Below, 8 crystals that contain oxygen are listed together with their band gap and density. All values were obtained from calculations with AM05 in VASP 6.6.1. Band gaps calculated with AM05 are usually smaller than measured ones.

| crystal | band gap (eV) | density (g/cm³) |
|---|---|---|
| TiAu2MoO6 (P4/mmm) | 0.00 | 8.980 |
| Sr2HfTiO6 (P4/mmm) | 1.76 | 6.409 |
| ZnO (P4_2/mmc) | 0.00 | 5.640 |
| Ta3VO10 (Amm2) | 1.85 | 5.431 |
| VO2 (fluorite) | 0.00 | 5.317 |
| Nb2O5 (C2/m) | 2.20 | 4.531 |
| SiGeO4 (P2_1) | 3.94 | 2.935 |
| BeO (P4_2/mnm) | 7.16 | 2.893 |

As a rule, crystals whose density is higher have a smaller band gap. The tendency is not followed by Sr2HfTiO6 and VO2. Although the density of Sr2HfTiO6 is higher (6.409 g/cm³ against 5.317 g/cm³), its band gap is larger than that of VO2 (1.76 eV against 0.00 eV).